The 11 crystals of space group P-4m2 that contain tin considered here were each calculated with PBE, using VASP, and their transverse speed of sound and bulk modulus are collected in the table.

| crystal | transverse speed of sound (km/s) | bulk modulus (GPa) |
|---|---|---|
| SnC3 | 4.511 | 197 |
| MgSnN2 | 3.513 | 124 |
| ZrTiPd2Sn2 | 2.565 | 118 |
| Si7Sn | 4.269 | 79 |
| Si3Sn | 3.647 | 70 |
| Si2GeSn | 3.237 | 62 |
| SiGe2Sn | 2.846 | 57 |
| NbGe2Sn | 1.035 | 55 |
| Ge3Sn | 2.552 | 51 |
| SiSn3 | 2.297 | 44 |
| Ge2SnPb | 1.882 | 40 |

The transverse speed of sound ranges from 1.035 km/s for NbGe2Sn to 4.511 km/s for SnC3. The data suggest a general tendency: where the bulk modulus is higher, the transverse speed of sound is usually higher too. An exception is MgSnN2. Its bulk modulus (124 GPa) is higher than that of Si7Sn (79 GPa), yet its transverse speed of sound, 3.513 km/s, is lower than the 4.269 km/s of Si7Sn. Of the crystals in the table, 5 contain germanium. Their transverse speed of sound averages 2.310 km/s, against 3.467 km/s for the others.